## Computed density, lattice parameter a and formation energy of selected crystals of space group P4/mmm that contain fluorine

Using ABINIT at the PBEsol level, we calculated the density, lattice parameter a and formation energy of 6 crystals of space group P4/mmm that contain fluorine. The values are listed below. No calculation was needed for the mean atomic mass, which is obtained from the formula.

```
crystal  density (g/cm³)  a (Å)  mean atomic mass (u)  formation energy (eV/atom)
Cs2BrF              3.89  4.792                 91.18                     -2.1633
Tl2BrF              7.01  4.391                126.92                     -1.1120
In2BrF              4.72  4.328                 82.14                     -0.9069
CsWN2F              8.46  3.986                 72.75                     -0.7100
RbWN2F              7.82  3.952                 63.26                     -0.8360
KWN2F               6.92  3.932                 53.99                     -0.9088
```

CsWN2F has the highest formation energy in the table, at -0.7100 eV/atom, whereas the lowest formation energy belongs to Cs2BrF, at -2.1633 eV/atom. As the formation energy becomes higher, the density mostly becomes higher too, with some exceptions. In2BrF and Tl2BrF go against this tendency. The formation energy is higher for In2BrF (-0.9069 eV/atom) than for Tl2BrF (-1.1120 eV/atom), whereas the density of In2BrF, 4.72 g/cm³, is lower than that of Tl2BrF, 7.01 g/cm³. Calculations of this kind do not tell us whether all of these crystals can actually be made, and some of them exist only on paper.